The table below lists volume per atom, formation energy and density for 8 crystals of three elements. All values were calculated at the PET-OMAD-S level with UPET 0.3.1.

| crystal | volume per atom (Å³) | formation energy (eV/atom) | density (g/cm³) |
|---|---|---|---|
| Zr2Nb3N5 (R-3m) | 10.97 | −1.49 | 8.04 |
| Zr2HfN3 (I4/mmm) | 11.64 | −1.97 | 9.58 |
| TiMoN (P2_1/c) | 11.87 | −1.01 | 7.36 |
| ScAlN2 (P3m1) | 12.26 | −1.55 | 3.39 |
| Ti3P2Te3 (P-62m) | 19.51 | −0.40 | 6.26 |
| Cd3SbP (Pmm2) | 26.15 | 0.06 | 6.22 |
| YAgTe2 (P-42_1m) | 28.22 | −0.91 | 6.65 |
| Cd4Te3Se (R3m) | 32.66 | −0.41 | 5.79 |

At the upper end of the density range is Zr2HfN3 with 9.58 g/cm³. At the lower end is ScAlN2 with 3.39 g/cm³. The volume per atom and the density broadly move in opposite directions: a larger volume per atom usually comes with a lower density. A counterexample is YAgTe2 against ScAlN2: its volume per atom is larger (28.22 Å³ against 12.26 Å³), but its density of 6.65 g/cm³ is higher than the 3.39 g/cm³ of ScAlN2. The higher density of YAgTe2 compared with ScAlN2 comes from the mean atomic mass: 112.99 u for YAgTe2, 24.99 u for ScAlN2. This more than offsets the larger volume per atom of YAgTe2.